### Crystals of space group Fd-3m: calculated formation energy and band gap

Calculations were carried out with VASP at the HSE06 level for 8 crystals of space group Fd-3m. The formation energy and band gap obtained are listed below. The mean atomic mass was determined from the formula of each crystal, not from the calculations.

```
crystal,formation energy (eV/atom),band gap (eV),mean atomic mass (u)
SnO2,-1.4881,3.7,50.24
Ge2Bi2O7,-1.4320,3.8,61.38
Sn2Bi2O7,-1.4731,3.9,69.76
Pb2Bi2O7,-0.9590,3.1,85.85
SnS2,-0.4074,2.2,60.94
SnSe2,-0.3852,1.1,92.22
Si2Bi2O7,-1.8603,3.8,53.28
Sr2NF,-1.9073,2.5,52.06
```

The extremes of the formation energy are given by SnSe2 with -0.3852 eV/atom at the upper end and by Sr2NF with -1.9073 eV/atom at the lower end. Crystals with a higher mean atomic mass tend to have a higher formation energy as well. Sn2Bi2O7 goes against this: its mean atomic mass is higher than that of SnS2 (69.76 u against 60.94 u), yet its formation energy is lower (-1.4731 eV/atom against -0.4074 eV/atom). Although Ge2Bi2O7 and SnS2 have almost equal mean atomic masses (61.38 u and 60.94 u), a clear difference in the formation energy is found, with -1.4320 eV/atom against -0.4074 eV/atom.